We calculated the electron affinity and ionisation energy of 12 films with (0001) faces with PBE, using VASP. The results are listed below.

```
crystal          crystal structure                     film  electron affinity (eV)  ionisation energy (eV)
MgZnSn2O6(0001)                  –  10 Å, Zn at the surface                    4.40                     6.9
In2S3(0001)                   R-3c                   11.9 Å                    5.81                     6.7
MgSnO3(0001)                     –  10 Å, Mg at the surface                    3.18                     6.1
NaMo3Se3(0001)              P6_3/m                    9.0 Å                    4.42                     4.5
Ge(0001)                  P6_3/mmc         13.4 Å, H-capped                    4.27                     4.4
SrCd2As2(0001)               P-3m1                    7.3 Å                    4.08                     4.2
NaMo3S3(0001)               P6_3/m                    4.4 Å                    4.04                     4.1
Na3Sb(0001)               P6_3/mmc                    4.8 Å                    2.21                     2.8
YGa3O6(0001)                     –    9 Å, Y at the surface                    1.15                     2.5
Rb3Bi(0001)                      –  12 Å, Rb at the surface                    2.11                     2.2
Li2AgP(0001)              P6_3/mmc                    7.7 Å                    1.97                     2.1
NaLi2Bi(0001)                    –   8 Å, Na at the surface                    1.85                     1.9
```

Compared pair by pair, the crystal whose electron affinity is larger usually has the higher ionisation energy too. Ge(0001) and MgSnO3(0001) go against this tendency. Ge(0001) has the larger electron affinity (4.27 eV against 3.18 eV), yet its ionisation energy is lower: 4.4 eV against 6.1 eV. Li2AgP(0001) and YGa3O6(0001) also go against the tendency. With 1.97 eV, Li2AgP(0001) has a larger electron affinity than YGa3O6(0001) with 1.15 eV. Its ionisation energy is nevertheless lower: 2.1 eV against 2.5 eV. The ionisation energy ranges from 1.9 eV for NaLi2Bi(0001) to 6.9 eV for MgZnSn2O6(0001).